**Crystals of space group Pm-3m: minimum direct gaps**

For 9 crystals of space group Pm-3m, the minimum direct gaps were calculated with G0W0@PBE using ABINIT, and the results are collected in the table below. The geometries used here are not relaxed with the same method as the properties. They come from an earlier relaxation with PBEsol. Mean atomic masses are included for reference. They are fixed by the composition and do not come from the calculations.

| crystal | mean atomic mass (u) | minimum direct gap (eV) |
|---|---|---|
| Ca3SbAs | 63.38 | 0.968 |
| Sr3SbAs | 91.91 | 0.639 |
| Li3ClO | 14.45 | 7.185 |
| Ca3PN | 33.04 | 1.357 |
| Li3BrO | 23.34 | 6.380 |
| Ca3BiN | 68.64 | 0.835 |
| Sr3SbN | 79.73 | 0.328 |
| Ca3SbN | 51.20 | 0.826 |
| Li3OF | 11.16 | 8.513 |

As a rule, though not without exceptions, the crystals with a larger minimum direct gap are those with a lower mean atomic mass. One departure from the trend involves Ca3SbAs and Ca3SbN. The minimum direct gap is 0.968 eV for Ca3SbAs and 0.826 eV for Ca3SbN, whereas the mean atomic mass is 63.38 u and 51.20 u respectively, so the mean atomic mass of Ca3SbAs is higher despite its larger minimum direct gap. Splitting the table, the 3 entries that contain oxygen average 7.359 eV in minimum direct gap, compared with 0.826 eV for the others.